Below you'll find the electron affinity, ionisation energy and minimum direct gap of 16 films with (11-20) faces. Everything was calculated in VASP 6.6.1 at the PBEsol level.

| crystal | crystal structure | film | electron affinity (eV) | ionisation energy (eV) | minimum direct gap (eV) |
|---|---|---|---|---|---|
| NaLi5P2(11-20) | P3m1 | 6.5 Å | 2.5 | 3.4 | 0.94 |
| La2O3(11-20) | P-3m1 | 7.8 Å | 1.2 | 4.0 | 2.89 |
| Ga4C3(11-20) | R-3m | 6.7 Å | 3.4 | 4.2 | 0.79 |
| VGaC2(11-20) | R3m | 9.8 Å | 3.9 | 4.5 | 0.70 |
| VAlC2(11-20) | R3m | 9.8 Å | 3.9 | 4.6 | 0.85 |
| AlBP2(11-20) | P3m1 | 10.5 Å | 4.2 | 4.8 | 0.93 |
| CdPb3Te4(11-20) | R-3m | 4.5 Å | 3.8 | 4.9 | 1.23 |
| ScAl2P3(11-20) | P-6m2 | 3.6 Å | 4.6 | 5.1 | 0.60 |
| AlInSbAs(11-20) | P3m1 | 4.3 Å | 3.7 | 5.4 | 1.67 |
| InBP2(11-20) | R3m | 3.6 Å | 4.2 | 5.4 | 1.20 |
| Mg3HgTe2S2(11-20) | P3m1 | 6.5 Å | 3.5 | 5.5 | 2.06 |
| Al2GaInN4(11-20) | P3m1 | 6.5 Å | 4.2 | 5.6 | 1.41 |
| AlInP2(11-20) | P3m1 | 6.0 Å | 4.5 | 5.6 | 1.36 |
| ZnHgSe2(11-20) | P3m1 | 8.3 Å | 4.4 | 5.6 | 1.23 |
| Cd5TeSeS3(11-20) | R3m | 8.5 Å | 4.2 | 5.7 | 1.41 |
| BN(11-20) | wurtzite | 3.8 Å | 4.2 | 6.2 | 2.65 |

The highest ionisation energy in the table belongs to BN(11-20), at 6.2 eV, and the lowest to NaLi5P2(11-20), at 3.4 eV. There's a general trend here: the higher the ionisation energy, the larger the electron affinity, more or less. One exception is Mg3HgTe2S2(11-20) against AlBP2(11-20): Mg3HgTe2S2(11-20) has the higher ionisation energy (5.5 eV versus 4.8 eV), but its electron affinity is smaller, 3.5 eV versus 4.2 eV. Likewise, for Al2GaInN4(11-20) and ScAl2P3(11-20) the ionisation energy is higher for Al2GaInN4(11-20) (5.6 eV vs. 5.1 eV), while the electron affinity of Al2GaInN4(11-20) is smaller, 4.2 eV against 4.6 eV. If you split off the 3 crystals that contain carbon, their average ionisation energy is 4.4 eV, compared with 5.2 eV for the others.